A comparison of mean nearest-neighbour distance and band gap among crystals of three elements

This screening covered 16 crystals of three elements. Their mean nearest-neighbour distance and band gap were computed with WC in ABINIT 10.8.3 and are collected in the table.

| crystal | structure | mean nearest-neighbour distance (Å) | band gap (eV) |
|---|---|---|---|
| CsGeI3 | cubic perovskite | 3.1833 | 0.3 |
| RbGeI3 | cubic perovskite | 3.1747 | 0.3 |
| CsHgBr3 | cubic perovskite | 3.0008 | 0.0 |
| HfIrAs | half-Heusler | 2.6323 | 0.0 |
| Ga2RhRu | Heusler | 2.5944 | 0.0 |
| LiScS2 | R-3m | 2.5744 | 1.3 |
| NbFeSb | half-Heusler | 2.5533 | 0.5 |
| BaCdF4 | R-3m | 2.3846 | 3.8 |
| CsMgF3 | cubic perovskite | 2.2677 | 6.9 |
| SrZrO3 | cubic perovskite | 2.2357 | 3.3 |
| RbMgF3 | cubic perovskite | 2.2032 | 7.1 |
| MgAgF3 | cubic perovskite | 2.1211 | 1.9 |
| TiSnO3 | cubic perovskite | 2.1117 | 1.0 |
| BaTiO3 | Amm2 | 2.0716 | 2.1 |
| MgBe2N2 | P-3m1 | 1.8518 | 4.0 |
| SiGeO4 | Cmmm | 1.8073 | 3.1 |

Among the crystals that contain magnesium, 4 in number, the mean band gap is 5.0 eV, against 1.3 eV among the others. Where the band gap is larger, the mean nearest-neighbour distance is usually smaller. The rule does not hold for every pair. Although BaCdF4 has the larger band gap (3.8 eV, compared with 1.0 eV for TiSnO3), its mean nearest-neighbour distance of 2.3846 Å is larger than the 2.1117 Å of TiSnO3.